## Band gap and effective electron mass for a set of crystals with the spinel structure

The following table contains the band gap and effective electron mass of 8 crystals with the spinel structure. All values are calculated, using mBJ in VASP 6.6.1. All calculations start from geometries relaxed with PBEsol.

| crystal | band gap (eV) | electron mass (mₑ) |
|---|---|---|
| MgIr2O4 | 2.5 | 0.748 |
| In2CdS4 | 2.8 | 0.211 |
| MgIn2S4 | 3.0 | 0.465 |
| Zn2GeO4 | 3.5 | 0.344 |
| Mg2SnO4 | 3.8 | 0.399 |
| MgGa2O4 | 5.5 | 0.389 |
| Mg2GeO4 | 5.5 | 0.428 |
| Mg2SiO4 | 6.9 | 0.443 |

The effective electron mass ranges from 0.211 mₑ for In2CdS4 to 0.748 mₑ for MgIr2O4. No clear relation between the band gap and the effective electron mass is apparent in this table. For Mg2SiO4 0.443 mₑ, Mg2GeO4 0.428 mₑ, Mg2SnO4 0.399 mₑ, which differ only by one element taken down its group, the effective electron mass falls from each member to the next.